### Crystals that contain vanadium: mean nearest-neighbour distance and shear modulus

The table collects SevenNet-l3i5 results from SevenNet 0.13.0 for the mean nearest-neighbour distance and shear modulus of 13 crystals that contain vanadium. The mean atomic mass is fixed by the formula and needs no calculation.

```
crystal,structure,mean nearest-neighbour distance (Å),shear modulus (GPa),mean atomic mass (u)
TaNbV2P4,Cm,2.4493,78.23,62.5
ZrHfVRe3,P6_3mc,2.7315,9.97,146.5
VAlAg4O6,F222,2.0073,30.43,50.4
VGaGe,Fdd2,2.6076,55.63,64.4
TiVMnFe,P4mm,2.5039,37.36,52.4
Ti2NbVO8,Cmm2,1.9484,76.17,30.6
V2NiPt5Si8,Pm,2.4082,52.28,85.0
Ti3V3Si2C4,P3m1,2.1553,91.77,33.4
TaV3O8,Cmmm,1.9552,72.85,38.5
VSiGe,Fdd2,2.5337,76.97,50.6
Zr3HfV2Re6,P3m1,2.7347,10.55,139.3
TiVO4,I4_1md,1.9254,90.91,27.1
VPbSeO2,P4/mmm,2.2649,32.92,73.8
```

A higher mean atomic mass largely goes together with a lower shear modulus, though not for every pair of crystals. VGaGe departs from this trend: its mean atomic mass is higher than that of VAlAg4O6 (64.4 u against 50.4 u), yet its shear modulus is higher (55.63 GPa against 30.43 GPa).